# Calculated change in volume per atom and distance to the site's neighbours of point defects in crystals that contain molybdenum

The following table gives change in volume per atom and distance to the site's neighbours for 14 point defects in crystals that contain molybdenum. The values were obtained from rVV10 calculations performed with the unnamed plane-wave code.

| crystal | crystal structure | defect | change in volume (%) | mean distance to neighbours (Å) |
|---|---|---|---|---|
| WMoTe4 | C2/m | Sb-doped, cell of 24 atoms | 4.833 | 3.0176 |
| NbMoS4 | P-6m2 | 2.78% Sb | 1.259 | 3.0152 |
| Mo2SBr2 | Cmcm | Te-doped, cell of 30 atoms | 0.473 | 2.7978 |
| WMo3Te6Se2 | P3m1 | Fe-doped, cell of 48 atoms | 0.034 | 2.6330 |
| MoTe2 | P6_3/mmc | 2.78% Se | -0.513 | 2.5867 |
| WMo3S8 | Imm2 | Sb-doped, cell of 24 atoms | 4.070 | 2.5739 |
| Mo4Te5S3 | Cm | Cl-doped, cell of 24 atoms | 0.505 | 2.5657 |
| WMo3Te7Se | P3m1 | Cl-doped, cell of 48 atoms | -0.775 | 2.5467 |
| WMo3Te4S4 | P3m1 | P-doped, cell of 48 atoms | -0.264 | 2.4821 |
| W2Mo2TeS7 | P3m1 | P-doped, cell of 36 atoms | -0.326 | 2.4461 |
| MoSeS | P-6m2 | P-doped, cell of 24 atoms | -1.005 | 2.4097 |
| MoS2 | P6_3/mmc | V-doped, cell of 24 atoms | -0.925 | 2.3808 |
| TiMoSe2S2 | P3m1 | F-doped, cell of 24 atoms | -1.768 | 2.2982 |
| MoO3 | P2_1/m | 4.17% F | -0.050 | 2.0687 |

Among the crystals listed, Sb-doped WMoTe4 has the largest change in volume per atom (4.833 %) and F-doped TiMoSe2S2 the smallest (-1.768 %). A larger change in volume per atom is, for the most part, accompanied by a larger distance to the site's neighbours. The tendency does not hold for MoO3 with 4.17% F compared with Cl-doped WMo3Te7Se. Although the change in volume per atom of MoO3 with 4.17% F is larger, -0.050 % as opposed to -0.775 %, its distance to the site's neighbours of 2.0687 Å is smaller than the 2.5467 Å of Cl-doped WMo3Te7Se. The 4 crystals that contain selenium have a mean change in volume per atom of -0.878 %, compared with 0.906 % for the rest.